### Calculated elastic constant C13, transverse speed of sound, elastic constant C12 and density for crystals of three elements

The following data cover 8 crystals of three elements. For each, the table gives the elastic constant C13, transverse speed of sound, elastic constant C12 and density, calculated with PET-MAD-S 1.6 in UPET.

| crystal | C13 (GPa) | transverse speed of sound (km/s) | C12 (GPa) | density (g/cm³) |
|---|---|---|---|---|
| HfTi2C3 (I4/mmm) | 92.7 | 4.72 | 125.70 | 7.78 |
| W3Mo2N5 (P-6m2) | 218.7 | 2.95 | 195.60 | 13.35 |
| Al3Sb2As (I-4m2) | 41.4 | 2.81 | 22.01 | 4.06 |
| Al7Sb5As2 (R3m) | 28.2 | 2.73 | 34.98 | 4.07 |
| MgCu2Se2 (P-4m2) | 51.0 | 2.23 | 47.15 | 5.25 |
| In5As3P2 (R3m) | 35.5 | 2.23 | 41.74 | 5.23 |
| SrLaBi (I4/mmm) | 23.5 | 1.80 | 18.37 | 6.64 |
| K2PtF4 (P4/mmm) | 16.1 | 1.66 | 16.89 | 4.55 |

Broadly, the transverse speed of sound follows the elastic constant C13: a higher elastic constant C13 mostly goes with a higher transverse speed of sound. Compare MgCu2Se2 with Al7Sb5As2: the elastic constant C13 of MgCu2Se2 is higher (51.0 GPa against 28.2 GPa), while its transverse speed of sound is lower (2.23 km/s against 2.73 km/s). This runs against the tendency. The transverse speed of sound ranges from 1.66 km/s for K2PtF4 to 4.72 km/s for HfTi2C3.